Calculated values of elastic constant C44, volume per atom and density across crystals of three elements

The table below lists the calculated elastic constant C44, volume per atom and density of 12 crystals of three elements. All values were obtained with PET-OMAD-S in UPET.

<table>
<tr><th>crystal</th><th>structure</th><th>C44 (GPa)</th><th>volume per atom (Å³)</th><th>density (g/cm³)</th></tr>
<tr><td>Al4CuRh</td><td>P4/mmm</td><td>49.50</td><td>16.22</td><td>4.68</td></tr>
<tr><td>TaNbC2</td><td>P-4m2</td><td>77.81</td><td>13.81</td><td>8.95</td></tr>
<tr><td>Pb2SeS</td><td>P3m1</td><td>12.66</td><td>33.25</td><td>6.56</td></tr>
<tr><td>TiMoC</td><td>I-4m2</td><td>75.10</td><td>12.56</td><td>6.87</td></tr>
<tr><td>CuAu2Sn3</td><td>P-3m1</td><td>31.97</td><td>21.01</td><td>10.72</td></tr>
<tr><td>Al2CuPt</td><td>P-6m2</td><td>68.48</td><td>14.16</td><td>9.17</td></tr>
<tr><td>TiAlC2</td><td>P4/mmm</td><td>45.47</td><td>9.83</td><td>4.18</td></tr>
<tr><td>VGaNi2</td><td>Heusler</td><td>106.99</td><td>11.72</td><td>8.44</td></tr>
<tr><td>Ge6SnPb5</td><td>P-4m2</td><td>19.83</td><td>31.12</td><td>7.07</td></tr>
<tr><td>Sc2GaCu</td><td>P4/mmm</td><td>66.49</td><td>17.46</td><td>5.31</td></tr>
<tr><td>MgHg4S5</td><td>R3m</td><td>13.00</td><td>24.74</td><td>6.63</td></tr>
<tr><td>Hf3Sn3N8</td><td>R-3m</td><td>62.32</td><td>13.15</td><td>9.05</td></tr>
</table>

- The values of the elastic constant C44 span from 12.66 GPa, found for Pb2SeS, to 106.99 GPa, found for VGaNi2.
- There is a broad tendency for the volume per atom to be smaller in crystals whose elastic constant C44 is higher.
- Compare TaNbC2 with TiAlC2. The elastic constant C44 is higher for TaNbC2 (77.81 GPa against 45.47 GPa), but the volume per atom of TaNbC2 is larger (13.81 Å³ against 9.83 Å³).
- The comparison of Al2CuPt with Hf3Sn3N8 departs from the tendency as well, since Al2CuPt has the higher elastic constant C44, 68.48 GPa compared with 62.32 GPa, while its volume per atom is larger, at 14.16 Å³ against 13.15 Å³.